In the following table, 19 crystals that contain cadmium are compared by their elastic constant C33, shear modulus, mean nearest-neighbour distance and longitudinal speed of sound, as calculated with PET-OMat-S+D3(BJ) in UPET.

<table>
<tr><th>crystal</th><th>structure</th><th>C33 (GPa)</th><th>shear modulus (GPa)</th><th>mean nearest-neighbour distance (Å)</th><th>longitudinal speed of sound (km/s)</th></tr>
<tr><td>MgCdGe2P4</td><td>I-4</td><td>89.5</td><td>34</td><td>2.3814</td><td>5.504</td></tr>
<tr><td>ZnCdO2</td><td>P3m1</td><td>186.9</td><td>25</td><td>2.0345</td><td>4.836</td></tr>
<tr><td>Ga2CdPbAs4</td><td>I-42m</td><td>80.8</td><td>24</td><td>2.5331</td><td>3.814</td></tr>
<tr><td>MgCdPb2P4</td><td>I-4</td><td>70.2</td><td>21</td><td>2.5503</td><td>3.894</td></tr>
<tr><td>RbCdP</td><td>P4/nmm</td><td>46.3</td><td>17</td><td>2.9597</td><td>3.320</td></tr>
<tr><td>CdHgS2</td><td>P3m1</td><td>88.5</td><td>15</td><td>2.5475</td><td>3.557</td></tr>
<tr><td>Cd2SeS</td><td>I-42d</td><td>65.0</td><td>15</td><td>2.5699</td><td>3.784</td></tr>
<tr><td>Cd2SeS</td><td>P-4m2</td><td>64.8</td><td>15</td><td>2.5746</td><td>3.776</td></tr>
<tr><td>CdHg4Te5</td><td>I-4m2</td><td>50.5</td><td>14</td><td>2.8338</td><td>2.840</td></tr>
<tr><td>Cd3TeSeS</td><td>P3m1</td><td>76.2</td><td>14</td><td>2.6418</td><td>3.480</td></tr>
<tr><td>HgCdSe2</td><td>P3m1</td><td>80.3</td><td>13</td><td>2.6608</td><td>3.157</td></tr>
<tr><td>ScCd2CuS4</td><td>I-42m</td><td>78.0</td><td>13</td><td>2.3803</td><td>4.486</td></tr>
<tr><td>Cd2TeS</td><td>I-42d</td><td>55.4</td><td>13</td><td>2.6204</td><td>3.451</td></tr>
<tr><td>HgCdTe2</td><td>P3m1</td><td>69.9</td><td>13</td><td>2.8296</td><td>2.910</td></tr>
<tr><td>MgCd2Te2Se</td><td>P3m1</td><td>66.9</td><td>12</td><td>2.6969</td><td>3.396</td></tr>
<tr><td>Cd2TeSe</td><td>R3m</td><td>68.4</td><td>12</td><td>2.6956</td><td>3.219</td></tr>
<tr><td>Cd2HgTe3</td><td>P3m1</td><td>60.7</td><td>11</td><td>2.8281</td><td>2.872</td></tr>
<tr><td>Cd2HgTe3</td><td>I-4m2</td><td>44.5</td><td>10</td><td>2.8277</td><td>2.829</td></tr>
<tr><td>Cd2AsI</td><td>P3m1</td><td>37.3</td><td>9</td><td>2.6851</td><td>2.711</td></tr>
</table>

There is a general tendency for the mean nearest-neighbour distance to be smaller when the elastic constant C33 is higher. Against this tendency, the mean nearest-neighbour distance of HgCdTe2 is larger than that of Cd2TeS, 2.8296 Å as opposed to 2.6204 Å, even though HgCdTe2 has the higher elastic constant C33 of the two (69.9 GPa as opposed to 55.4 GPa). A further exception is HgCdSe2, whose elastic constant C33 of 80.3 GPa is higher than the 65.0 GPa of Cd2SeS (I-42d), yet whose mean nearest-neighbour distance of 2.6608 Å is larger than that of Cd2SeS (I-42d) (2.5699 Å).